## Films with (110) faces: ionisation energy and band gap

Calculated values of ionisation energy and band gap follow for 6 films with (110) faces. Method: PW91. Program: PySCF 2.15.1. Geometry relaxation was done with a different method, PBE, before these calculations.

```
crystal,crystal structure,film,ionisation energy (eV),band gap (eV)
SnPbTe2(110),P4/mmm,16.2 Å,4.296,0.4
AlSb(110),zinc blende,15.4 Å,4.822,0.6
InCuSe2(110),I-42d,6.2 Å,5.200,0.9
SnSe2(110),I-42d,22.3 Å,6.157,1.1
CdTe(110),zinc blende,9.3 Å,5.333,1.5
Rb2BrCl(110),P4/mmm,5.8 Å,5.497,3.8
```

The band gap of Rb2BrCl(110) is the largest in the set (3.8 eV). The band gap of SnPbTe2(110) is the smallest (0.4 eV). The trend is positive. Crystals whose ionisation energy is higher usually show a larger band gap. Compare SnSe2(110) and CdTe(110). Ionisation energy: 6.157 eV and 5.333 eV. Band gap: 1.1 eV and 1.5 eV. So SnSe2(110) has the higher ionisation energy but the smaller band gap.